# Calculated band gap, mean nearest-neighbour distance and density of crystals that contain calcium

This table collects calculated band gap, mean nearest-neighbour distance and density for 15 crystals that contain calcium, obtained with vdW-DF-cx in SIESTA. The mean atomic mass is given by the composition and needs no calculation.

| crystal | structure | band gap (eV) | mean nearest-neighbour distance (Å) | mean atomic mass (u) | density (g/cm³) |
|---|---|---|---|---|---|
| CaF2 | fluorite | 7.35 | 2.3651 | 26.0 | 3.2 |
| Ca3MgF8 | Pm-3m | 6.57 | 2.2704 | 24.7 | 3.2 |
| CaMgF4 | P4/mmm | 6.32 | 2.2403 | 23.4 | 3.2 |
| CaZnF4 | Cmmm | 5.29 | 2.0811 | 30.2 | 3.6 |
| Ca3CdF8 | Pm-3m | 5.12 | 2.3519 | 32.1 | 4.0 |
| CaH2O2 | P-3m1 | 4.25 | 1.2637 | 14.8 | 2.3 |
| SrCaHf2O6 | P4/mmm | 3.65 | 2.2198 | 58.1 | 7.0 |
| CaCd3F8 | Pm-3m | 3.64 | 2.3363 | 44.1 | 5.6 |
| CaY2Te2Se2 | P2/m | 0.89 | 2.8913 | 90.1 | 4.9 |
| CaY2Te4 | P2/m | 0.45 | 3.0430 | 104.0 | 5.2 |
| CaZn2Cu3 | Cmmm | 0.00 | 2.5877 | 60.2 | 6.4 |
| SrCaPb2O6 | I-42m | 0.00 | 2.2558 | 63.8 | 7.2 |
| CaZn5 | P6/mmm | 0.00 | 2.6473 | 61.2 | 6.1 |
| CaLi4HgSn2 | R-3m | 0.00 | 2.8168 | 63.2 | 5.2 |
| CaCuO2 | P4/mmm | 0.00 | 2.0685 | 33.9 | 4.8 |

Among these crystals, the mean nearest-neighbour distance is largest for CaY2Te4 (3.0430 Å) and smallest for CaH2O2 (1.2637 Å). Crystals with a larger mean nearest-neighbour distance tend to have a higher mean atomic mass.

CaF2 and SrCaHf2O6 are one exception to this tendency: CaF2 has the larger mean nearest-neighbour distance (2.3651 Å against 2.2198 Å), yet its mean atomic mass is lower (26.0 u against 58.1 u). With a mean nearest-neighbour distance of 2.2403 Å, CaMgF4 is close to SrCaPb2O6 at 2.2558 Å. The mean atomic mass of CaMgF4, 23.4 u, differs clearly from the 63.8 u of SrCaPb2O6.

These results do not establish that every crystal listed can be synthesised. Some of the crystals are known only from calculations.